Listed below are energy above the bulk, electron affinity, band gap and effective hole mass of 12 single layers. All values were calculated with rVV10 using the unnamed plane-wave code.

```
crystal   energy above the bulk (J/m²)  electron affinity (eV)  band gap (eV)  hole mass (mₑ)
InS                               0.32                   5.000           1.48            3.83
GeSnF4                            0.46                   2.564           3.91            2.29
Ge3As2P                           0.45                   4.090           1.40            1.20
SiBiTe3                           0.36                   4.150           1.32            0.80
GeBiTe3                           0.37                   4.521           0.90            0.76
MoSe2                             0.46                   4.058           1.40            0.67
MgPSe3                            0.32                   4.110           1.91            0.55
Ag2WSe4                           0.38                   4.107           1.10            0.49
Bi3SbTe6                          0.42                   4.638           0.82            0.47
GeS                               0.52                   3.374           1.75            0.38
ScSiSe3                           0.35                   5.003           1.23            0.30
TiGeTe6                           0.40                   4.585           0.36            0.13
```

The electron affinity is largest for ScSiSe3 and smallest for GeSnF4. Energy above the bulk and electron affinity tend to move in opposite directions in this table. Bi3SbTe6 and MgPSe3 go against this tendency. The energy above the bulk of Bi3SbTe6 is 0.42 J/m² and that of MgPSe3 is 0.32 J/m², but the electron affinity of Bi3SbTe6, 4.638 eV, is larger than that of MgPSe3, 4.110 eV. Averaged over the 5 crystals that contain germanium, the electron affinity is 3.827 eV, against 4.438 eV for the rest.